I ran 11 crystals of space group Pmm2 through the unnamed code at the PBE level. The table gives their volume per atom and density. The mean atomic mass column comes straight from the formula, not from the calculations.

| crystal | volume per atom (Å³) | mean atomic mass (u) | density (g/cm³) |
|---|---|---|---|
| Al3S4I | 31.5 | 42 | 2.2 |
| Ti3NiSi4 | 14.3 | 39 | 4.6 |
| Si3C4 | 15.4 | 19 | 2.0 |
| Zn3CdTe4 | 31.1 | 102 | 5.5 |
| B | 7.9 | 11 | 2.3 |
| Ga3InAs4 | 25.1 | 78 | 5.2 |
| Al3BAs4 | 20.9 | 49 | 3.9 |
| Mg3Hf | 21.8 | 63 | 4.8 |
| Al3InAs4 | 24.8 | 62 | 4.1 |
| InSb | 29.8 | 118 | 6.6 |
| Na | 37.5 | 23 | 1.0 |

There is a rough trend. A higher mean atomic mass mostly comes with a higher density. Ti3NiSi4 and Al3BAs4 are a counterexample. With 49 u against 39 u, Al3BAs4 has the higher mean atomic mass. But its density is lower: 3.9 g/cm³, against 4.6 g/cm³ for Ti3NiSi4. The atoms of Al3BAs4 are heavier, but Al3BAs4 is still less dense than Ti3NiSi4. Each atom takes more room, 20.9 Å³ against 14.3 Å³. That explains it. Na and B are another exception. Na has the higher mean atomic mass, 23 u against 11 u. Still, its density is lower, 1.0 g/cm³ against 2.3 g/cm³. Why is Na less dense than B with heavier atoms? Its atoms take up more room, 37.5 Å³ against 7.9 Å³. Of these crystals, 3 contain indium. Their mean density is 5.3 g/cm³, against 3.3 g/cm³ for the rest.